### Calculated density, volume per atom and density of states near the Fermi level for crystals that contain germanium

Calculations with GFN1-xTB in tblite gave the density, volume per atom and density of states near the Fermi level for 12 crystals that contain germanium, which are tabulated below. The column for mean atomic mass followed from the composition alone and did not depend on the calculations.

```
crystal     structure  density (g/cm³)  mean atomic mass (u)  volume per atom (Å³)  DOS within 0.2 eV of the Fermi level (states/eV per atom)
Si3Ge3PbC         R3m            5.100                    65                21.220                                                        0.2
TaSi4Ge3C2        R3m            5.675                    54                15.660                                                        0.4
Ge3C           P6_3mc            5.137                    57                18.578                                                        0.1
Si3Ge2C          Imm2            3.668                    40                18.225                                                        0.1
Si4Ge3C         P-43m            3.646                    43                19.484                                                        0.1
Ge7Sn              R3            5.728                    78                22.726                                                        0.3
Ge7Sn             R3m            5.152                    78                25.265                                                        0.1
SiGe5C2          P3m1            4.495                    52                19.176                                                        0.5
Si4GeSnC4        Imm2            4.414                    35                13.231                                                        0.2
Si3GeC6           R3m            3.568                    23                10.655                                                        0.2
Si5Ge2Sn         P3m1            3.567                    51                23.534                                                        0.1
Si3Ge2SnC2       Cmm2            4.741                    47                16.296                                                        0.3
```

Of the crystals listed, Ge7Sn (R3) had the highest density (5.728 g/cm³) and Si5Ge2Sn the lowest (3.567 g/cm³). A higher mean atomic mass was, as a rule, accompanied by a higher density.

Against this tendency, the mean atomic mass of Si5Ge2Sn (51 u) exceeded that of Si4GeSnC4 (35 u), while the density of Si5Ge2Sn, at 3.567 g/cm³, was lower than that of Si4GeSnC4, at 4.414 g/cm³. Although its atoms were heavier, Si5Ge2Sn was the less dense of the two, because they took up more room (23.534 Å³ per atom against 13.231 Å³ for Si4GeSnC4). Since density is the mean atomic mass divided by the volume per atom, this accounted for the difference. The trend was likewise not followed by Si3Ge3PbC relative to TaSi4Ge3C2. The mean atomic mass was 65 u for Si3Ge3PbC and 54 u for TaSi4Ge3C2, while the density was 5.100 g/cm³ for Si3Ge3PbC and 5.675 g/cm³ for TaSi4Ge3C2, so a higher mean atomic mass was paired with a density that was lower. The lower density of Si3Ge3PbC compared with TaSi4Ge3C2, despite its heavier atoms, followed from its larger volume per atom, 21.220 Å³ against 15.660 Å³. Density equals mean atomic mass over volume per atom, so the larger volume more than offset the heavier atoms. For the 9 crystals that contain silicon, the mean density came to 4.319 g/cm³. For the remaining crystals it came to 5.339 g/cm³.